**The density of states near the Fermi level, mean nearest-neighbour distance and work function of films with (110) faces**

For 12 films with (110) faces, the table gives the density of states near the Fermi level, mean nearest-neighbour distance and work function as calculated with PBE. The calculations were run in GPAW 26.7.0.

```
crystal,crystal structure,film,DOS within 0.2 eV of the Fermi level (states/eV per atom),mean nearest-neighbour distance (Å),work function (eV)
TaNb(110),–,"9 Å, Nb at the surface",1.211,2.7782,4.53
ScRu(110),–,"9 Å, Sc at the surface",0.932,2.7202,3.98
TiSi(110),rock salt,7.2 Å,0.929,2.5177,4.46
Mo(110),bcc,11.1 Å,0.844,2.6638,4.50
GaCo(110),CsCl type,8.1 Å,0.809,2.4632,4.83
Nb2V3B5(110),–,"8 Å, Nb at the surface",0.564,2.1393,4.05
VWSi4(110),C2/m,11.9 Å,0.520,2.5426,4.94
WMoSi2Ge2(110),C2/m,9.1 Å,0.509,2.5926,4.88
MoSi2(110),I4/mmm,9.1 Å,0.446,2.5508,4.19
CuSn4(110),Ccce,5.6 Å,0.410,2.7172,4.26
Al3Cu5Au2(110),–,"10 Å, Au at the surface",0.321,2.5724,4.89
Cu(110),fcc,14.2 Å,0.303,2.5291,4.35
```

The density of states near the Fermi level ranges from 0.303 states/eV per atom for Cu(110) to 1.211 states/eV per atom for TaNb(110). In this table, the density of states near the Fermi level and the mean nearest-neighbour distance show no clear relation to each other. Among the crystals, 3 contain copper. Their mean density of states near the Fermi level is 0.345 states/eV per atom, compared with 0.752 states/eV per atom for the remaining ones.